## Crystals with the rock-salt structure: elastic constant C44, lattice parameter a and Debye temperature

This table covers 9 crystals with the rock-salt structure. It gives their elastic constant C44, lattice parameter a and Debye temperature, calculated with SevenNet-0. The program was SevenNet. The mass column needs no calculation. The formula fixes it.

| crystal | C44 (GPa) | mean atomic mass (u) | a (Å) | elastic Debye temperature (K) |
|---|---|---|---|---|
| PbSe | 10.10 | 143.09 | 6.2229 | 164.3 |
| PbS | 13.76 | 119.63 | 6.0104 | 195.2 |
| SnS | 9.50 | 75.38 | 5.8499 | 220.1 |
| BaS | 17.16 | 84.70 | 6.4616 | 231.6 |
| SmS | 11.32 | 91.21 | 5.6686 | 233.3 |
| LaS | 13.24 | 85.48 | 5.8769 | 244.5 |
| NiS | 11.70 | 45.38 | 4.7399 | 271.5 |
| CoS | 17.93 | 45.50 | 4.6781 | 370.1 |
| LiCl | 25.42 | 21.20 | 5.1369 | 422.8 |

As a rule, the mean atomic mass is lower where the Debye temperature is higher. The rule is not strict. Not every pair fits. For SmS the Debye temperature is 233.3 K and the mean atomic mass is 91.21 u. For SnS they are 220.1 K and 75.38 u. The mean atomic mass of SmS is higher, although its Debye temperature is higher. The Debye temperature ranges from 164.3 K for PbSe to 422.8 K for LiCl.